## Results for crystals of space group P3m1 that contain nitrogen: lattice parameter a, density and formation energy

Calculated values of lattice parameter a, density and formation energy are given below for 15 crystals of space group P3m1 that contain nitrogen. All were obtained with SCAN in VASP 6.6.1. It should be kept in mind that some of these crystals are known only from calculations. Whether all of them can be made is not shown here.

| crystal | a (Å) | density (g/cm³) | formation energy (eV/atom) |
|---|---|---|---|
| HfTiNbN3 | 3.1097 | 9.41 | -1.6570 |
| ScGaN2 | 3.3673 | 4.59 | -1.2054 |
| GaAlN2 | 3.1417 | 4.76 | -1.1646 |
| HfTi2Mo3N6 | 2.8994 | 8.82 | -1.0637 |
| HfTi2W3N6 | 2.8698 | 12.49 | -0.9309 |
| AlBPN | 3.1519 | 3.02 | -0.9224 |
| Al2PN | 3.4588 | 2.76 | -0.8550 |
| ZrWN | 3.1467 | 11.55 | -0.6683 |
| MgGeN2 | 3.2080 | 4.36 | -0.5488 |
| GaBPN | 3.1838 | 4.44 | -0.5062 |
| AlIn3N4 | 3.4227 | 6.24 | -0.4015 |
| GaInN2 | 3.3574 | 6.57 | -0.2824 |
| InBPN | 3.3497 | 5.14 | -0.2484 |
| GaIn3N4 | 3.4519 | 6.73 | -0.1697 |
| In3AsPN | 3.9894 | 5.63 | -0.0562 |

A larger lattice parameter a mostly goes with a higher formation energy. One departure from this is found for ScGaN2 compared with ZrWN. The lattice parameter a is larger for ScGaN2 (3.3673 Å against 3.1467 Å), but the formation energy is lower (-1.2054 eV/atom against -0.6683 eV/atom). The tendency is also broken by Al2PN and InBPN: the lattice parameter a is larger for Al2PN (3.4588 Å) than for InBPN (3.3497 Å), yet the formation energy of Al2PN, -0.8550 eV/atom, is lower than the -0.2484 eV/atom found for InBPN. Averaged over the 3 crystals that contain titanium, the lattice parameter a is 2.9596 Å. For the remaining crystals the average is 3.3524 Å.